**Maximum atomic spin moment and band gap of crystals of space group C2/m**

For 6 crystals of space group C2/m, the maximum atomic spin moment and band gap shown below come from calculations with HSE03, run in VASP. Before these calculations, the crystal structures had been relaxed with r2SCAN. Mean atomic mass comes straight from the formula rather than from the calculations.

```
crystal    max. spin moment of an atom (μB)  mean atomic mass (u)  band gap (eV)
CoH4Cl2O2                              2.70                  18.4           4.14
CuH4Cl2O2                              0.73                  18.9           2.73
LiVPO5                                 1.02                  21.1           2.63
NaNiO2                                 0.88                  28.4           1.58
HfTi2TaO8                              0.45                  48.6           0.00
FeRuBi2O6                              4.19                  67.1           0.00
```

Looking at maximum atomic spin moment alone, FeRuBi2O6 leads with 4.19 μB, and HfTi2TaO8 trails with 0.45 μB. Set side by side, the band gaps and maximum atomic spin moments in the table do not follow each other in any obvious way.